The following table gives calculated values for the band gaps of 11 crystals of space group R32. The calculations were carried out in GPAW with PW91. It should be mentioned that the crystal structures were taken from an earlier relaxation with PBEsol. We should point out that the mean atomic mass is simply obtained from the formula and was not calculated.

```
crystal,band gap (eV),mean atomic mass (u)
Ba3SrSi8,0.000,60
CsLiBi2O6,0.000,65
MnSnO3,0.000,44
KLiBi2O6,0.278,56
NaLiBi2O6,0.606,54
SrAl2SnO6,0.773,36
Sc2ZrPbO6,2.384,48
LaAl2BiO6,2.761,50
SrZrAl2O6,3.581,33
SrHfAl2O6,3.823,42
RbBe2BO3F2,6.235,22
```

Of the crystals in the table, 3 contain lithium. Their mean band gap is 0.295 eV, whereas the remaining crystals have a mean of 2.445 eV. When we compare mean atomic mass and band gap, we find that they tend to move in opposite directions: a higher mean atomic mass mostly goes with a smaller band gap. The tendency does not hold for every pair. Compare NaLiBi2O6 and MnSnO3: NaLiBi2O6 has the higher mean atomic mass (54 u against 44 u), while its band gap is larger (0.606 eV against 0.000 eV). Calculations of this kind do not tell us whether all of these crystals can actually be made. Some of them exist only on paper.